The table below lists the work function, mean nearest-neighbour distance and surface energy of 7 films that contain aluminium, all calculated with LDA in GPAW.

```
crystal       crystal structure   film  work function (eV)  mean nearest-neighbour distance (Å)  surface energy (J/m²)
Al5In2(100)                C2/m  4.5 Å               4.359                                2.791                   0.98
AlAu2(110)               I4/mmm  7.0 Å               5.105                                2.709                   1.00
Al3Co(111)           Cu3Au type  8.6 Å               4.452                                2.530                   1.01
Al2Ru(110)         antifluorite  4.1 Å               4.479                                2.372                   1.69
Al4CuRh(100)               I422  8.9 Å               4.434                                2.453                   1.76
MnAl2Ni(110)             P4/mmm  5.9 Å               4.922                                2.422                   2.17
Al2CoRu(001)               P2_1  9.3 Å               4.763                                2.399                   2.62
```

- The surface energy ranges from 0.98 J/m² for Al5In2(100) to 2.62 J/m² for Al2CoRu(001).
- Crystals with a larger mean nearest-neighbour distance mostly have a lower surface energy, although this is a tendency rather than a strict rule.
- Compare MnAl2Ni(110) with Al2Ru(110). Although MnAl2Ni(110) has the larger mean nearest-neighbour distance of the two (2.422 Å against 2.372 Å), its surface energy of 2.17 J/m² is higher than the 1.69 J/m² of Al2Ru(110).